**Volume per atom and density of crystals of space group C2/m**

We report the volume per atom and density of 13 crystals of space group C2/m. The values were obtained from PBE calculations in VASP 6.6.1. The mean atomic mass follows from the formula alone and does not come from the calculations.

\begin{tabular}{lrrr}
\hline
crystal & volume per atom (Å³) & density (g/cm³) & mean atomic mass (u) \\
\hline
Mg2As2O7 & 12.3 & 3.8 & 28.2 \\
B2AsN & 11.4 & 4.0 & 27.6 \\
NaVO2 & 10.5 & 4.2 & 26.5 \\
SiGe3 & 23.1 & 4.4 & 61.5 \\
Sc7InN8 & 11.7 & 4.8 & 33.8 \\
Sn4SeS3 & 25.7 & 5.3 & 81.2 \\
Ca2WN2 & 16.8 & 5.8 & 58.4 \\
Sn6Se5S & 27.3 & 5.8 & 94.9 \\
Sn5Te4Se & 31.8 & 6.2 & 118.3 \\
CuAgO2 & 13.1 & 6.5 & 50.9 \\
Hf5Nb2N7 & 11.5 & 12.2 & 84.0 \\
ZrHf5N6 & 11.7 & 12.6 & 89.0 \\
Co2NiPdPt2 & 13.4 & 13.9 & 112.2 \\
\hline
\end{tabular}

On the whole, the volume per atom and the mean atomic mass rise together, with a larger volume per atom mostly matching a higher mean atomic mass. The tendency does not hold for Ca2WN2 and ZrHf5N6. Although Ca2WN2 has a larger volume per atom, 16.8 Å³ compared with 11.7 Å³, its mean atomic mass of 58.4 u is lower than the 89.0 u of ZrHf5N6. A mean volume per atom of 28.3 Å³ is found for the 3 crystals that contain selenium, while the other crystals average 13.6 Å³. The volume per atom is almost equal for Sc7InN8 (11.7 Å³) and Hf5Nb2N7 (11.5 Å³), whereas the mean atomic mass is 33.8 u and 84.0 u, respectively.